## Calculated effective electron mass and minimum direct gap for crystals that contain sulfur

The table below lists the effective electron mass and minimum direct gap of 7 crystals that contain sulfur, all calculated with GLLB-SC in GPAW. Before these calculations, the crystal structures had been relaxed with rev-vdW-DF2.

```
crystal	electron mass (mₑ)	minimum direct gap (eV)
Ge2SeS (P2_1/m)	0.28	1.802
Zr3Hf2Se3S7 (P3m1)	0.71	1.828
Ge4Se3S (P2_1)	0.27	1.621
Mo2SeS3 (P3m1)	0.63	1.553
GeBi2Sb2S7 (P-3m1)	0.27	0.974
MoS2 (P6_3/mmc)	0.64	2.034
Sn2SeS3 (P3m1)	0.38	1.783
```

When we compare the effective electron mass with the minimum direct gap, we see that a larger effective electron mass usually comes with a larger minimum direct gap. Mo2SeS3 and Ge2SeS depart from this pattern. The effective electron mass is larger for Mo2SeS3 (0.63 mₑ) than for Ge2SeS (0.28 mₑ), yet the minimum direct gap of Mo2SeS3, at 1.553 eV, is smaller than the 1.802 eV found for Ge2SeS. If we only looked at the effective electron mass, Mo2SeS3 and MoS2 would seem alike (0.63 mₑ and 0.64 mₑ), but the minimum direct gap separates them clearly (1.553 eV against 2.034 eV). For the 3 crystals in the table that contain germanium, the mean effective electron mass comes to 0.27 mₑ. For all the others it is 0.59 mₑ.